The table below lists 6 crystals of three elements with their Young's modulus, bulk modulus and band gap. All values were calculated with PBE in GPAW 26.7.0.

```
crystal,structure,Young's modulus (GPa),bulk modulus (GPa),band gap (eV)
K3NaH4,Pm-3m,28.7,15.8,2.2
ZrCoP,half-Heusler,214.7,167.9,1.3
MgZn3O4,P-43m,114.0,124.5,1.3
TaFeSb,half-Heusler,230.8,175.8,0.9
TaNb3P4,C2,286.8,193.5,0.0
TaSiC2,P-4m2,167.5,194.0,0.0
```

The 3 crystals that contain tantalum have a mean band gap of 0.3 eV. For the others the mean is 1.6 eV. If you compare pairs of crystals, the one with the higher bulk modulus mostly has the smaller band gap.